**Calculated change in volume per atom, substitution energy, maximum gap near the Fermi level and distance to the site's neighbours of magnesium-doped crystals that contain sulfur**

We calculated the change in volume per atom, substitution energy, maximum gap near the Fermi level and distance to the site's neighbours of 10 magnesium-doped crystals that contain sulfur with PBEsol, using VASP, and the results are given below.

```
crystal     crystal structure                                                              defect  change in volume (%)  substitution energy (eV)  max. gap near the Fermi level (eV)  mean distance to neighbours (Å)
Zn2Cd4Se5S               P3m1                                          Mg-doped, cell of 36 atoms                 0.846                    −1.223                               0.676                           2.5974
ZnCd3Se2S2               P3m1                                          Mg-doped, cell of 32 atoms                 0.900                    −1.478                               0.719                           2.5431
Zn5HgSe3S3               P3m1                                          Mg-doped, cell of 36 atoms                 0.909                    −0.957                               0.812                           2.5284
K2SnAs2S6                 P-3                                          Mg-doped, cell of 33 atoms                −2.334                    −0.822                               1.231                           2.5170
Cd2SeS                   P3m1                                          Mg-doped, cell of 36 atoms                −0.476                    −1.481                               0.587                           2.5072
Na2Cd3S4                P-43m                                          Mg-doped, cell of 36 atoms                −0.272                     0.028                               1.280                           2.4880
Zn3CdSeS3                P3m1  Mg-doped, +3% biaxial strain in the (0001) plane, cell of 32 atoms                 0.421                    −1.367                               1.353                           2.4743
Al2Hg3S6                   R3                                          Mg-doped, cell of 33 atoms                −0.149                     0.622                               1.095                           2.4741
Zn3Cd2S5                  R3m                                          Mg-doped, cell of 30 atoms                 1.082                    −1.262                               1.417                           2.4520
Zn4SeS3                 P-43m                                          Mg-doped, cell of 32 atoms                 0.975                    −1.086                               1.841                           2.4478
```

On the whole, the maximum gap near the Fermi level fell as the distance to the site's neighbours rose, though not in every case. One exception was Mg-doped ZnCd3Se2S2: its distance to the site's neighbours was larger than that of Mg-doped Cd2SeS (2.5431 Å against 2.5072 Å), yet its maximum gap near the Fermi level was larger (0.719 eV against 0.587 eV). Mg-doped Na2Cd3S4 and Mg-doped Al2Hg3S6 likewise departed from the tendency. With 2.4880 Å, Mg-doped Na2Cd3S4 had a larger distance to the site's neighbours than Mg-doped Al2Hg3S6, which had 2.4741 Å, but the maximum gap near the Fermi level of Mg-doped Na2Cd3S4 (1.280 eV) was larger than that of Mg-doped Al2Hg3S6 (1.095 eV). Defect energies were for neutral defects, with atoms exchanged with the pure elements.